The table below lists the band gaps of 17 crystals that contain oxygen, calculated with r2SCAN in VASP. The crystal structures had been relaxed with r2SCAN+D3(BJ) beforehand. The mean atomic mass is obtained from the formula of each compound and is therefore not an outcome of the calculations.

```json
[
  {"crystal": "CSO", "structure": "R3m", "mean atomic mass (u)": 20, "band gap (eV)": 5.10},
  {"crystal": "AlPO4", "structure": "I-42m", "mean atomic mass (u)": 20, "band gap (eV)": 5.68},
  {"crystal": "ZnCdH4O4", "structure": "P2/m", "mean atomic mass (u)": 25, "band gap (eV)": 2.56},
  {"crystal": "AlClO", "structure": "Pmmn", "mean atomic mass (u)": 26, "band gap (eV)": 6.80},
  {"crystal": "Al2Ge4O11", "structure": "P-1", "mean atomic mass (u)": 31, "band gap (eV)": 2.97},
  {"crystal": "ZnGa2SiO6", "structure": "P-6m2", "mean atomic mass (u)": 33, "band gap (eV)": 0.00},
  {"crystal": "ZrMo2O8", "structure": "C2/m", "mean atomic mass (u)": 37, "band gap (eV)": 3.32},
  {"crystal": "Cd2SO4", "structure": "P2/c", "mean atomic mass (u)": 46, "band gap (eV)": 2.05},
  {"crystal": "ZnSnO2", "structure": "P4mm", "mean atomic mass (u)": 54, "band gap (eV)": 1.08},
  {"crystal": "Mg2CdSn5O8", "structure": "Pm", "mean atomic mass (u)": 55, "band gap (eV)": 0.27},
  {"crystal": "MgSn5O6", "structure": "Cm", "mean atomic mass (u)": 59, "band gap (eV)": 0.91},
  {"crystal": "ZnCdSn2O4", "structure": "Pmm2", "mean atomic mass (u)": 60, "band gap (eV)": 0.00},
  {"crystal": "ZnSn3O4", "structure": "Pmm2", "mean atomic mass (u)": 61, "band gap (eV)": 0.60},
  {"crystal": "Mg2In2Te2O3", "structure": "P-3m1", "mean atomic mass (u)": 65, "band gap (eV)": 0.00},
  {"crystal": "SnO", "structure": "Cmce", "mean atomic mass (u)": 67, "band gap (eV)": 1.68},
  {"crystal": "SnO", "structure": "Pmn2_1", "mean atomic mass (u)": 67, "band gap (eV)": 1.65},
  {"crystal": "Hf2CO2", "structure": "I4/mmm", "mean atomic mass (u)": 80, "band gap (eV)": 0.00}
]
```

Taken as a group, the 3 crystals that contain aluminium have a mean band gap of 5.15 eV, against 1.37 eV for the rest of the table. The data suggest an inverse link between band gap and mean atomic mass, in the sense that a lower mean atomic mass is mostly found together with a larger band gap. A counterexample is provided by SnO (Cmce) and ZnGa2SiO6. The former has the larger band gap, 1.68 eV as opposed to 0.00 eV, but the higher mean atomic mass, 67 u as opposed to 33 u.